**Surface energy and band gap for a set of films that contain selenium**

Listed here are 7 films that contain selenium with their surface energy and band gap, calculated with HSE06 in VASP.

| crystal | crystal structure | film | surface energy (J/m²) | band gap (eV) |
|---|---|---|---|---|
| SrAlGaSe4(100) | P4/nbm | 7.7 Å | 0.194 | 3.5 |
| Zn3Hg2Se5(100) | Imm2 | 4.1 Å | 0.191 | 2.7 |
| Cd2SeS(110) | I-42d | 6.3 Å | 0.380 | 2.5 |
| Zn4CdTeSe4(11-20) | R3m | 8.2 Å | 0.223 | 2.5 |
| Cd3Hg2SeS4(100) | I-4m2 | 4.2 Å | 0.233 | 2.3 |
| BaAgSeF(100) | P4/nmm | 8.6 Å | 0.552 | 2.1 |
| ZnAl4As4Se(11-20) | R3m | 6.0 Å | 0.776 | 1.0 |

Crystals with a larger band gap mostly have a lower surface energy. For SrAlGaSe4(100) and Zn3Hg2Se5(100) the order is not as expected. SrAlGaSe4(100) has a larger band gap (3.5 eV against 2.7 eV) and a higher surface energy (0.194 J/m² against 0.191 J/m²). The highest surface energy in the table is that of ZnAl4As4Se(11-20), 0.776 J/m². The lowest is that of Zn3Hg2Se5(100), 0.191 J/m².